In this exercise we examine 10 crystals that contain tin. The table reports their mean nearest-neighbour distance and density, each calculated with LDA as implemented in the unnamed plane-wave code.

<table>
<tr><th>crystal</th><th>structure</th><th>mean nearest-neighbour distance (Å)</th><th>density (g/cm³)</th></tr>
<tr><td>Hf3SnO8</td><td>P-4m2</td><td>2.036</td><td>10.03</td></tr>
<tr><td>SrCaNb4Sn2O12</td><td>I4/mmm</td><td>2.124</td><td>6.07</td></tr>
<tr><td>BaSr2Sn3O6</td><td>C2</td><td>2.167</td><td>6.31</td></tr>
<tr><td>Cu2SnS3</td><td>Cc</td><td>2.269</td><td>5.00</td></tr>
<tr><td>Ti2Fe4SnC</td><td>P4/mmm</td><td>2.394</td><td>8.40</td></tr>
<tr><td>HfW2SnS8</td><td>Pmm2</td><td>2.423</td><td>6.67</td></tr>
<tr><td>GeSnSeS3</td><td>C2/m</td><td>2.457</td><td>4.76</td></tr>
<tr><td>Cu6Sn5</td><td>C2/c</td><td>2.550</td><td>8.76</td></tr>
<tr><td>NiSn</td><td>CsCl type</td><td>2.703</td><td>9.69</td></tr>
<tr><td>Sn3TeS2</td><td>I4/mmm</td><td>2.842</td><td>5.91</td></tr>
</table>

In this table, the mean nearest-neighbour distance and the density show no clear relation to each other. The largest mean nearest-neighbour distance in the table belongs to Sn3TeS2 (2.842 Å), the smallest to Hf3SnO8 (2.036 Å).